# Computed electron affinity and surface energy across films with (11-20) faces that contain oxygen

Here we collect 9 films with (11-20) faces that contain oxygen and their electron affinity and surface energy. Every value was calculated with LDA, using VASP.

| crystal | crystal structure | film | electron affinity (eV) | surface energy (J/m²) |
|---|---|---|---|---|
| Li2ZrMoO6(11-20) | R-3 | 5.1 Å | 3.812 | 0.8 |
| LaNdO3(11-20) | P3m1 | 3.8 Å | 2.489 | 1.1 |
| ScInCu2O4(11-20) | P-3m1 | 8.1 Å | 4.080 | 1.2 |
| ScInCdO4(11-20) | R3m | 5.1 Å | 4.239 | 1.3 |
| MgZn3O4(11-20) | P3m1 | 4.8 Å | 4.196 | 1.4 |
| MgZn2O3(11-20) | P3m1 | 4.8 Å | 3.995 | 1.4 |
| YCoO3(11-20) | R-3c | 5.3 Å | 5.134 | 1.5 |
| MgSnO3(11-20) | R-3 | 7.9 Å | 5.691 | 1.8 |
| AlGaO3(11-20) | R3c | 4.9 Å | 4.998 | 2.0 |

The electron affinity ranges from 2.489 eV for LaNdO3(11-20) up to 5.691 eV for MgSnO3(11-20). On the whole, the surface energy and the electron affinity go up together: a higher surface energy tends to come with a larger electron affinity. The trend breaks for MgZn2O3(11-20) and ScInCdO4(11-20). MgZn2O3(11-20) has a surface energy of 1.4 J/m² and ScInCdO4(11-20) one of 1.3 J/m², yet the electron affinity is 3.995 eV for MgZn2O3(11-20) and 4.239 eV for ScInCdO4(11-20), so smaller for MgZn2O3(11-20).